# Crystals of three elements, volume per atom, minimum direct gap and density from calculation

The volume per atom, minimum direct gap and density of 9 crystals of three elements were calculated with HSE06 in VASP 6.6.1 and are tabulated below.

```
crystal	structure	volume per atom (Å³)	minimum direct gap (eV)	density (g/cm³)
Li3NbO4	I-42m	11.4	7.103	3.24
MgCdS2	P-4m2	24.0	3.166	3.47
AsNO	Cc	15.2	4.840	3.82
CsPbI3	Pnma	47.5	3.309	5.04
Cd3Se2S	P3m1	27.8	1.568	5.24
LiTaO3	cubic perovskite	12.1	4.580	6.48
LaAuSe2	Pnnm	28.8	2.405	7.12
ZnPb4Te5	C2/m	32.7	1.120	7.79
HfPdSn	half-Heusler	20.9	1.778	10.71
```

Crystals with a larger minimum direct gap generally have a lower density. LiTaO3 departs from this: its minimum direct gap is larger than that of MgCdS2 (4.580 eV against 3.166 eV), yet its density is higher (6.48 g/cm³ against 3.47 g/cm³). The largest minimum direct gap, 7.103 eV, belongs to Li3NbO4, the smallest, 1.120 eV, to ZnPb4Te5.